The table below lists the calculated minimum optical phonon frequency and maximum zone-centre phonon frequency without LO shift of 6 crystals of space group P3m1, obtained with PBE+D3(BJ) in VASP.

\begin{tabular}{lrr}
\hline
crystal & min. optical phonon at Γ (cm⁻¹) & max. phonon at Γ, no LO shift (cm⁻¹) \\
\hline
Ga2SiTe & 39.92 & 374.2 \\
LaAlO3 & 109.84 & 717.9 \\
Be2PI & 72.23 & 687.2 \\
ZnPbNCl & 39.02 & 702.6 \\
ZnHgAsI & 16.78 & 232.6 \\
ZnHgPI & 18.73 & 315.1 \\
\hline
\end{tabular}

Among these crystals, LaAlO3 has the highest minimum optical phonon frequency at 109.84 cm⁻¹, while ZnHgAsI has the lowest at 16.78 cm⁻¹. Broadly, crystals with a higher maximum zone-centre phonon frequency without LO shift also tend to have a higher minimum optical phonon frequency. Still, there are departures from the trend, such as ZnPbNCl and Ga2SiTe. Here ZnPbNCl has the higher maximum zone-centre phonon frequency without LO shift, at 702.6 cm⁻¹ against 374.2 cm⁻¹, while its minimum optical phonon frequency is lower, at 39.02 cm⁻¹ against 39.92 cm⁻¹. Of the crystals in the table, 3 contain zinc. Their mean minimum optical phonon frequency is 24.84 cm⁻¹, against 74.00 cm⁻¹ for the others.

Whether each of these crystals can be made is not something calculations like these reveal. Some of them exist only on paper.